### Calculated densities of states near the Fermi level of crystals that contain aluminium

We calculated the densities of states near the Fermi level for 18 crystals that contain aluminium with rSCAN in VASP, and the results are listed below. A different method, r2SCAN, was used earlier to relax the crystal structures. The mean atomic mass only depends on which atoms are in the formula, so it is not part of the calculated results.

```
crystal	structure	DOS within 0.2 eV of the Fermi level (states/eV per atom)	mean atomic mass (u)
Ti2NbAl6	C222	0.99	39
Nb3Al2W3	Pmm2	0.86	111
NbAl6Mo2	C222	0.78	50
AlMo3	Immm	0.72	79
Al4Ni2Ru2Mo	P3m1	0.70	58
Ta2NbAl6	C222	0.64	69
TiAl2	Pmmn	0.64	34
Al3RhRu2	Cmmm	0.61	64
LaNbAlPbO6	F-43m	0.53	56
Al4Sb3As	Cmmm	0.43	69
Al4Ni3Pt	P4/mmm	0.39	60
Al2Ni	C2/m	0.38	38
Al2GaAuSb4	Cm	0.37	101
Al4Ni3Pd	P4/mmm	0.37	49
TiAlWC	P-3m1	0.32	68
Al4Ni3Ag	P4/mmm	0.31	49
AlCu2Ag	Pm	0.27	65
LaAl2GaSb4	Cm	0.06	94
```

Of all the crystals in the table, Ti2NbAl6 has the highest density of states near the Fermi level, 0.99 states/eV per atom, and LaAl2GaSb4 has the lowest, 0.06 states/eV per atom. The density of states near the Fermi level does not follow the mean atomic mass in any clear way for these crystals. We can split the table into two groups: 5 crystals that contain niobium, with a mean density of states near the Fermi level of 0.76 states/eV per atom, and the rest, with a mean of 0.43 states/eV per atom.